## Values of density of states near the Fermi level, band gap and mean nearest-neighbour distance for crystals of four elements

Each row holds one of 8 crystals of four elements. The columns give density of states near the Fermi level, band gap and mean nearest-neighbour distance. The values come from calculations with RPBE in Quantum ESPRESSO. With RPBE, calculated band gaps usually fall short of experiment.

\begin{tabular}{lrrrr}
\hline
crystal & structure & DOS within 0.2 eV of the Fermi level (states/eV per atom) & band gap (eV) & mean nearest-neighbour distance (Å) \\
\hline
LaFePtSn2 & I-4m2 & 0.901 & 0.000 & 2.8492 \\
TiAl5CoMo & P4/mmm & 0.735 & 0.000 & 2.6629 \\
TiAl5CoW & P4/mmm & 0.708 & 0.000 & 2.6695 \\
TiNbAl5Co & P4/mmm & 0.679 & 0.000 & 2.6963 \\
TiTaAl5Co & P4/mmm & 0.615 & 0.000 & 2.7014 \\
LaFePtSi2 & I-4m2 & 0.605 & 0.000 & 2.5730 \\
HfTi2CN2 & P3m1 & 0.376 & 0.000 & 2.1828 \\
TiVMnRu & P4mm & 0.299 & 0.000 & 2.5697 \\
\hline
\end{tabular}

The mean nearest-neighbour distance is largest for LaFePtSn2 (2.8492 Å). It is smallest for HfTi2CN2 (2.1828 Å). The density of states near the Fermi level and the mean nearest-neighbour distance tend to rise together in this table. The tendency fails for TiAl5CoMo and TiTaAl5Co. The density of states near the Fermi level is 0.735 states/eV per atom for TiAl5CoMo and 0.615 states/eV per atom for TiTaAl5Co. The mean nearest-neighbour distance is 2.6629 Å for TiAl5CoMo and 2.7014 Å for TiTaAl5Co, so that of TiAl5CoMo is smaller.